Calculated density, mean nearest-neighbour distance and formation energy of crystals that contain strontium

Calculations with MACE-MPA-0, carried out in MACE, provide the density, mean nearest-neighbour distance and formation energy of the 10 crystals that contain strontium listed below.

| crystal | structure | density (g/cm³) | mean nearest-neighbour distance (Å) | formation energy (eV/atom) |
|---|---|---|---|---|
| Ba2Sr2HfTi2NbO12 | P-4m2 | 6.176 | 2.171 | −3.2456 |
| SrZr2PbO6 | Cm | 6.293 | 2.143 | −2.9783 |
| Sr3Nb2SnO9 | P4/mmm | 5.727 | 2.211 | −2.7152 |
| Sr2ZrPbO6 | Fm-3m | 6.224 | 2.273 | −2.5653 |
| Sr2TiPbO6 | Amm2 | 6.034 | 2.078 | −2.5160 |
| SrSnO3 | Pnma | 6.158 | 2.176 | −2.3847 |
| SrRuSO2 | P4/mmm | 5.198 | 2.275 | −1.3131 |
| SrCu2Pb3O6 | C2 | 8.356 | 2.177 | −1.2682 |
| BaSrBi6 | P4/mmm | 9.121 | 3.583 | −0.4738 |
| SrGa3 | Cu3Au type | 5.239 | 3.216 | −0.2205 |

As a rule, though not without exceptions, the crystals with the higher formation energy are also those with the larger mean nearest-neighbour distance. The tendency is not followed by Sr2TiPbO6 and Ba2Sr2HfTi2NbO12. Here Sr2TiPbO6 has the higher formation energy, −2.5160 eV/atom compared with −3.2456 eV/atom, while its mean nearest-neighbour distance of 2.078 Å is smaller than the value of 2.171 Å for Ba2Sr2HfTi2NbO12.

A further exception concerns SrSnO3 and Sr3Nb2SnO9: SrSnO3 has the higher formation energy (−2.3847 eV/atom against −2.7152 eV/atom), yet its mean nearest-neighbour distance (2.176 Å) is smaller than that of Sr3Nb2SnO9 (2.211 Å). Of the crystals in the table, SrGa3 has the highest formation energy, at −0.2205 eV/atom, and Ba2Sr2HfTi2NbO12 has the lowest, at −3.2456 eV/atom.